The values in this table were calculated, not taken from elsewhere: gap between filled and empty levels and maximum atomic spin moment for 7 point defects in crystals that contain potassium, from r2SCAN runs in VASP 6.6.1.

| crystal | crystal structure | defect | gap between filled and empty levels (eV) | max. spin moment of an atom (μB) |
|---|---|---|---|---|
| K2Al2Sb2O7 | P-3m1 | Sn-doped, cell of 26 atoms | 1.047 | 0.29 |
| KSnP | P6_3mc | Sn vacancy, cell of 23 atoms | 0.000 | 0.26 |
| KBe2BO3F2 | R32 | Be vacancy, cell of 35 atoms | 0.029 | 0.38 |
| KNaLi6Pb2O8 | P1 | Pb vacancy (site 1 of 2), cell of 35 atoms | 0.860 | 0.72 |
| KFeSe2 | C2/c | Ni-doped, cell of 32 atoms | 0.597 | 3.38 |
| KMnBi | P4/nmm | Bi-on-Mn antisite, cell of 24 atoms | 0.000 | 4.29 |
| KZnF3 | cubic perovskite | K vacancy, cell of 34 atoms | 0.000 | 0.06 |

I could not see any clear link between the maximum atomic spin moment and the gap between filled and empty levels in these results. Averaged over the 3 crystals that contain oxygen, the gap between filled and empty levels was 0.645 eV. For the others the mean was 0.149 eV.